## Crystals of three elements and their calculated minimum direct gap and effective hole mass

Using ABINIT at the LDA level, the minimum direct gap and effective hole mass were computed for 8 crystals of three elements, and the table below reports them.

```
crystal,minimum direct gap (eV),hole mass (mₑ)
HfGeO4 (Cmmm),1.72,1.6
ZrCoSb (half-Heusler),1.78,1.2
ZrCoBi (half-Heusler),1.75,1.2
PbIF (P4/nmm),1.52,0.7
Ta2PbO6 (P-31m),3.02,0.7
TaRuBi (half-Heusler),0.97,0.6
AlB3P4 (P-43m),0.87,0.3
GaIn2P3 (Cm),0.70,0.1
```

- Across the table, crystals with a larger effective hole mass mostly have a larger minimum direct gap as well, although the link is not strict.
- A counterexample appears with HfGeO4 and Ta2PbO6: with 1.6 mₑ against 0.7 mₑ, HfGeO4 has the larger effective hole mass, and still its minimum direct gap is smaller, at 1.72 eV compared with 3.02 eV.
- Looking at the minimum direct gap column, Ta2PbO6 stands at the top with 3.02 eV, whereas GaIn2P3, at 0.70 eV, has the smallest minimum direct gap of the table.